Crystals that contain sulfur: Fermi velocity, maximum zone-centre phonon frequency without LO shift and volume per atom

Set out below are the Fermi velocity, maximum zone-centre phonon frequency without LO shift and volume per atom of 9 crystals that contain sulfur. Every value was calculated with VASP, using LDA.

\begin{tabular}{lrrrr}
\hline
crystal & structure & mean Fermi velocity (×10⁵ m/s) & max. phonon at Γ, no LO shift (cm⁻¹) & volume per atom (Å³) \\
\hline
ZnS & rock salt & 3.88 & 122 & 15.401 \\
HgS & rock salt & 6.18 & 157 & 19.896 \\
ZrS & rock salt & 8.36 & 270 & 16.995 \\
GaCuS2 & P4/mmm & 7.30 & 329 & 14.911 \\
CoS & NiAs type & 3.23 & 329 & 11.647 \\
ScS & rock salt & 7.65 & 338 & 16.660 \\
TiS & NiAs type & 2.81 & 372 & 13.983 \\
TaS & NiAs type & 6.25 & 403 & 14.797 \\
LiFeSeS & P3m1 & 4.12 & 472 & 17.227 \\
\hline
\end{tabular}

The maximum zone-centre phonon frequency without LO shift ranges from 122 cm⁻¹ for ZnS to 472 cm⁻¹ for LiFeSeS. One looks in vain here for a systematic link between the maximum zone-centre phonon frequency without LO shift and the volume per atom. The densities given here are likely to be slightly high, since LDA usually yields volumes a little smaller than measured.